Using PBE+U within VASP, we calculated the net spin moment per atom and formation energy of 14 crystals of space group R-3m that contain boron. The results are collected in the table. The mean atomic mass is fixed by the chemical formula and therefore does not depend on the calculations.

```
crystal       net moment per atom (μB)  mean atomic mass (u)  formation energy (eV/atom)
Ba2MnB2O6                          0.0                    41                      -2.963
GdCo12B6                           0.0                    49                      -0.348
EuCo12B6                           0.0                    49                      -0.289
K2VB2O6                            0.1                    22                      -2.589
GdNi12B6                           0.4                    49                      -0.386
GdFe12B6                           0.6                    47                      -0.289
Eu2Ga2Fe15B3                       0.7                    60                      -0.002
EuMn6Fe6B6                         0.7                    46                      -0.191
Eu2Fe17B3                          1.0                    58                       0.051
Eu3Pd6PtB2                         1.8                   109                      -0.634
Gd3Pt7B2                           1.8                   155                      -0.885
Gd3Au6PtB2                         1.9                   156                      -0.286
Gd4Fe3B6                           2.0                    66                      -0.350
Eu5W2B6                            3.0                    92                       0.039
```

Crystals that contain platinum, 3 in number, show a mean net spin moment per atom of 1.8 μB, whereas the others show a mean of 0.8 μB. The net spin moment per atom generally follows the mean atomic mass, being larger in crystals whose mean atomic mass is higher.

This tendency is not without exceptions. Although GdCo12B6 has the higher mean atomic mass (49 u against 46 u for EuMn6Fe6B6), its net spin moment per atom of 0.0 μB is smaller than that of EuMn6Fe6B6, 0.7 μB. Similarly, Gd3Pt7B2 and Gd4Fe3B6 depart from the trend: although the mean atomic mass of Gd3Pt7B2 is higher (155 u compared with 66 u), its net spin moment per atom is smaller (1.8 μB versus 2.0 μB).